The density and volume per atom below are computed values. We got them with PBEsol in the unnamed plane-wave code, for 19 crystals that contain vanadium. The mean atomic mass is just the formula, worked out. No calculation needed.

| crystal | mean atomic mass (u) | density (g/cm³) | volume per atom (Å³) |
|---|---|---|---|
| Ta2V2CN3 (Fmm2) | 64.7 | 11.06 | 9.72 |
| NbVCN (Pmm2) | 42.5 | 7.16 | 9.84 |
| Ta5V5N12 (P321) | 60.3 | 10.12 | 9.90 |
| Hf2VO6 (P-3m1) | 56.0 | 9.28 | 10.02 |
| Ta2VCN2 (P3m1) | 75.5 | 12.36 | 10.14 |
| VCrO4 (Pmn2_1) | 27.8 | 4.46 | 10.36 |
| HfV3O8 (Pmmm) | 38.3 | 6.10 | 10.42 |
| BiVO4 (P4/mmm) | 54.0 | 8.36 | 10.72 |
| VNi2 (Immm) | 56.1 | 8.48 | 10.99 |
| VCu3O4 (I-42m) | 38.2 | 5.63 | 11.26 |
| VGeN2F2 (Pm) | 31.6 | 4.53 | 11.58 |
| BiVO4 (P4/nbm) | 54.0 | 7.19 | 12.47 |
| VNiBiO6 (Cc) | 46.1 | 5.59 | 13.67 |
| Na3V6N11 (P4bm) | 26.4 | 3.18 | 13.81 |
| TiVSi (P4/nmm) | 42.3 | 5.02 | 13.98 |
| V5In (Cmmm) | 61.6 | 7.23 | 14.15 |
| VPbO2 (R-3m) | 72.5 | 8.47 | 14.22 |
| TaV2MoGe2 (P4mm) | 87.3 | 9.94 | 14.60 |
| LiVSe2 (R-3m) | 54.0 | 5.03 | 17.82 |

Now compare the density with the mean atomic mass. A higher density mostly comes with a higher mean atomic mass. Here's an exception. The density of NbVCN, 7.16 g/cm³, is higher than the 5.03 g/cm³ of LiVSe2. Even so, the mean atomic mass of NbVCN is lower: 42.5 u, where LiVSe2 has 54.0 u. LiVSe2 is less dense than NbVCN, although its atoms weigh more. The reason is the volume per atom: 17.82 Å³ for LiVSe2, 9.84 Å³ for NbVCN. Density is mass over that volume.